**Table of formation energy and density of states near the Fermi level for crystals that contain aluminium**

Calculated values of formation energy and density of states near the Fermi level for 11 crystals that contain aluminium follow. Method: r2SCAN, program: VASP. The mean atomic mass is not a calculated result. It follows from the formula.

| crystal | structure | mean atomic mass (u) | formation energy (eV/atom) | DOS within 0.2 eV of the Fermi level (states/eV per atom) |
|---|---|---|---|---|
| Al2CdBi2 | Cmmm | 117 | 0.302 | 0.47 |
| TaAl2Ru | I-4m2 | 84 | -0.388 | 0.41 |
| Al3Pd2 | P-3m1 | 59 | -0.817 | 0.21 |
| Al2Rh | antifluorite | 52 | -0.728 | 0.45 |
| NbAl2Ni | I-4m2 | 51 | -0.281 | 0.82 |
| Al4CuRh | P4/mmm | 46 | -0.394 | 0.43 |
| Ti4Al5Ag | P4/mmm | 43 | -0.384 | 0.65 |
| Al4CoNi3 | P4/mmm | 43 | -0.668 | 0.35 |
| BaAl2SnO6 | P4/mmm | 41 | -2.497 | 0.13 |
| TiAl | P4/mmm | 37 | -0.452 | 0.80 |
| NbAl3C4 | Cmmm | 28 | 0.117 | 0.49 |

Crystals with a higher density of states near the Fermi level mostly have a higher formation energy as well. Compare TiAl with Al2CdBi2: density of states near the Fermi level 0.80 states/eV per atom and 0.47 states/eV per atom, formation energy -0.452 eV/atom and 0.302 eV/atom. Here the higher density of states near the Fermi level comes with the lower formation energy. The same holds for Al2Rh and TaAl2Ru. With 0.45 states/eV per atom, Al2Rh has a higher density of states near the Fermi level than TaAl2Ru at 0.41 states/eV per atom, but its formation energy of -0.728 eV/atom is lower than the value of -0.388 eV/atom found for TaAl2Ru.